## Values of density of states near the Fermi level and work function for films with (010) faces that contain nitrogen

The table below lists the density of states near the Fermi level and work function of 8 films with (010) faces that contain nitrogen, calculated with PBEsol in SIESTA. Before these calculations, all structures had been relaxed using PBE.

| crystal | crystal structure | film | DOS within 0.2 eV of the Fermi level (states/eV per atom) | work function (eV) |
|---|---|---|---|---|
| TaNb2CN2(010) | Imm2 | 8.8 Å | 0.41 | 3.06 |
| Zr2TiNbN4(010) | C2/m | 6.3 Å | 0.49 | 2.74 |
| HfTiN(010) | Cmmm | 11.3 Å | 0.83 | 3.14 |
| Ta2NbCN2(010) | Amm2 | 4.6 Å | 0.99 | 4.25 |
| Ta3CN2(010) | Ama2 | 9.1 Å | 0.49 | 4.44 |
| Hf3CN2(010) | Immm | 9.1 Å | 0.21 | 2.39 |
| ZrTiNbN3(010) | Imm2 | 4.4 Å | 0.47 | 2.41 |
| ZrTi2N3(010) | Immm | 4.4 Å | 0.45 | 2.19 |

Values of the work function extend from 4.44 eV in the case of Ta3CN2(010) to 2.19 eV in the case of ZrTi2N3(010). As a rule, though with some exceptions, the density of states near the Fermi level is higher for crystals whose work function is larger. Compared with ZrTiNbN3(010), TaNb2CN2(010) has a larger work function (3.06 eV versus 2.41 eV) but a lower density of states near the Fermi level (0.41 states/eV per atom versus 0.47 states/eV per atom), contrary to the general pattern. Averaged over the 3 crystals that contain tantalum, the work function is 3.92 eV. The remaining crystals give a mean of 2.57 eV.